### Sheets that contain antimony and their mean nearest-neighbour distance and band gap

PBE calculations performed in VASP provide the mean nearest-neighbour distance and band gap of the 7 sheets that contain antimony collected here.

```
crystal         mean nearest-neighbour distance (Å)  band gap (eV)
TaSbS4                                        2.501           0.00
Ga3SbTe6                                      2.687           0.29
Sb4SeS5                                       2.731           0.63
In2Sb2Te5S                                    2.839           0.59
ScBi3Sb4Te8Se4                                2.932           0.80
Sc2BiSbTe6                                    2.938           0.89
Bi2Sb2Te5Se                                   2.973           0.76
```

Bi2Sb2Te5Se and TaSbS4 mark the two ends of the mean nearest-neighbour distance range, at 2.973 Å and 2.501 Å respectively. A larger band gap is, for most entries, accompanied by a larger mean nearest-neighbour distance. Compared with In2Sb2Te5S, Sb4SeS5 combines a larger band gap (0.63 eV versus 0.59 eV) with a smaller mean nearest-neighbour distance (2.731 Å versus 2.839 Å), contrary to the tendency stated above.